Calculated defect formation energy, outward shift of the neighbours, maximum gap near the Fermi level and maximum shift of a host atom of point defects in crystals that contain tin

The table below lists the calculated defect formation energy, outward shift of the neighbours, maximum gap near the Fermi level and maximum shift of a host atom of 9 point defects in crystals that contain tin, obtained with PBE+D3(BJ) in VASP.

| crystal | crystal structure | defect | defect formation energy (eV) | mean outward shift of neighbours (Å) | max. gap near the Fermi level (eV) | max. shift of a host atom (Å) |
|---|---|---|---|---|---|---|
| MgSnO2 | P2_1/m | Mg vacancy (4-fold site), cell of 31 atoms | 5.977 | 0.14 | 2.249 | 0.51 |
| ZnSnSe2 | R3m | Zn-on-Sn antisite, cell of 28 atoms | 0.186 | 0.08 | 0.622 | 0.16 |
| SnSeS | P6_3mc | S-on-Se antisite, +1.6% biaxial strain in the (0001) plane, cell of 24 atoms | -0.230 | -0.02 | 0.472 | 0.03 |
| SiSnS4 | P-4m2 | Si-on-S antisite (next to 2 Si), cell of 24 atoms | 2.701 | -0.03 | 0.309 | 0.05 |
| MgSn3O4 | P2_1/m | O vacancy (site 1 of 4), cell of 31 atoms | 3.878 | -0.05 | 0.438 | 0.18 |
| Sn4SeS7 | Pm | S vacancy (site 6 of 7), cell of 23 atoms | 1.781 | 0.01 | 0.493 | 0.68 |
| ZnSnTeSe | R3m | Te-on-Sn antisite, cell of 28 atoms | 1.210 | 0.03 | 0.203 | 0.94 |
| PtSn2S6 | P-3m1 | Sn-on-Pt antisite, cell of 36 atoms | -0.395 | 0.16 | 0.656 | 0.16 |
| Sn2Se3S | P3m1 | S-on-Se antisite (site 1 of 3), cell of 24 atoms | -0.252 | -0.02 | 0.610 | 0.03 |

The outward shift of the neighbours ranges from -0.05 Å for the O vacancy in MgSn3O4 up to 0.16 Å for the Sn-on-Pt antisite in PtSn2S6. Maximum gap near the Fermi level and outward shift of the neighbours tend to move together here, a larger maximum gap near the Fermi level mostly coming with a larger outward shift of the neighbours. Against the tendency, the S-on-Se antisite in SnSeS combines a larger maximum gap near the Fermi level than the Te-on-Sn antisite in ZnSnTeSe (0.472 eV against 0.203 eV) with an outward shift of the neighbours that is smaller (-0.02 Å against 0.03 Å). Similar maximum gap near the Fermi level does not guarantee similar outward shift of the neighbours, as the Zn-on-Sn antisite in ZnSnSe2 (0.622 eV, 0.08 Å) and the S-on-Se antisite in Sn2Se3S (0.610 eV, -0.02 Å) show. We treat the defects as neutral and take their energies for exchange of atoms with the pure elements.